**A comparison of outward shift of the neighbours and maximum shift of a host atom in molybdenum vacancies in crystals that contain nitrogen**

Listed below are the outward shift of the neighbours and maximum shift of a host atom of 7 molybdenum vacancies in crystals that contain nitrogen, as obtained from calculations at the MACE-MPA-0 level with MACE 0.3.16.

\begin{tabular}{lrrrr}
\hline
crystal & crystal structure & defect & mean outward shift of neighbours (Å) & max. shift of a host atom (Å) \\
\hline
TaWMoN3 & P3m1 & Mo vacancy, cell of 23 atoms & 0.044 & 0.16 \\
CrWMo2N4 & P3m1 & Mo vacancy (site 2 of 2), cell of 31 atoms & 0.002 & 0.20 \\
HfMoCN & P-6 & Mo vacancy (3-fold site), cell of 35 atoms & 0.411 & 0.41 \\
MoN & P6\_3mc & Mo vacancy (site 2 of 2), cell of 31 atoms & -0.005 & 0.14 \\
WMoN & I-4m2 & Mo vacancy, cell of 29 atoms & -0.054 & 0.10 \\
CrMo3N4 & P-3m1 & Mo vacancy (site 1 of 2), cell of 31 atoms & 0.022 & 0.22 \\
WMoN2 & P3m1 & Mo vacancy, cell of 35 atoms & 0.053 & 0.25 \\
\hline
\end{tabular}

Crystals with a larger maximum shift of a host atom tend to have a larger outward shift of the neighbours as well, although the trend is not without exceptions. The Mo vacancy in CrWMo2N4 and the Mo vacancy in TaWMoN3 go against this tendency. The Mo vacancy in CrWMo2N4 has the larger maximum shift of a host atom of the two (0.20 Å against 0.16 Å). Yet its outward shift of the neighbours is smaller: 0.002 Å against 0.044 Å. The outward shift of the neighbours ranges from -0.054 Å for the Mo vacancy in WMoN to 0.411 Å for the Mo vacancy in HfMoCN. Crystals that contain tungsten, 4 in number, show a mean outward shift of the neighbours of 0.011 Å, while the others show 0.143 Å.